The density and volume per atom below are computed values. We got them with PBEsol in the unnamed code, for 21 crystals that contain tin. The mean atomic mass is just the formula, worked out. No calculation needed. These results say nothing about whether the crystals can be made. Some of them have only been proposed on paper.

| crystal | structure | density (g/cm³) | mean atomic mass (u) | volume per atom (Å³) |
|---|---|---|---|---|
| PdPt2Sn6 | P-3m1 | 9.98 | 134.32 | 22.35 |
| In2Au2SnSb | R3m | 9.84 | 144.01 | 24.30 |
| CoNi3Sn4 | R3 | 9.45 | 88.73 | 15.60 |
| InAg2Sn | P3m1 | 8.93 | 112.32 | 20.87 |
| Cr3Sn | P6_3/mmc | 8.27 | 68.67 | 13.79 |
| SnPb2Se3 | Immm | 7.70 | 128.34 | 27.67 |
| ZnSnPb2Te4 | P2/m | 7.68 | 138.61 | 29.96 |
| Nb3Ni3Si2GeSn | Pm | 7.59 | 70.23 | 15.36 |
| W3GeSn2O15 | Cm | 7.19 | 52.46 | 12.12 |
| Zr2Hf2SnSe10 | R-3m | 6.98 | 96.52 | 22.95 |
| SiGe5Sn2Pb2 | C2 | 6.19 | 104.31 | 27.96 |
| TiSnO3 | cubic perovskite | 6.01 | 42.91 | 11.86 |
| Ge3SnSe4 | Pm-3m | 5.92 | 81.56 | 22.86 |
| SnO2 | C2/m | 5.91 | 50.24 | 14.11 |
| Ti2SnN2O | I4mm | 5.64 | 43.08 | 12.68 |
| SiSnC2 | Cm | 5.53 | 42.70 | 12.83 |
| Ge4Sn | Imm2 | 5.42 | 81.85 | 25.06 |
| SnCO4 | P2 | 5.06 | 32.45 | 10.64 |
| ZnCuAgSnS4 | I-4 | 4.83 | 60.47 | 20.77 |
| Cu2SiSnP4 | I-4 | 4.34 | 49.72 | 19.03 |
| Si7Sn | Cm | 3.03 | 39.41 | 21.57 |

Put the volume per atom next to the mean atomic mass. Mostly, when one goes up, so does the other. The trend isn't perfect. Compare Si7Sn with Cr3Sn. Volume per atom: 21.57 Å³ and 13.79 Å³. Mean atomic mass: 39.41 u and 68.67 u. So Si7Sn has the larger volume per atom, but its mean atomic mass is lower. Put Ge4Sn and PdPt2Sn6 side by side as well. Volume per atom: 25.06 Å³ for Ge4Sn, 22.35 Å³ for PdPt2Sn6. So Ge4Sn is the one with the larger volume per atom. Mean atomic mass: 81.85 u for Ge4Sn, 134.32 u for PdPt2Sn6. Here the mean atomic mass of Ge4Sn is the lower one.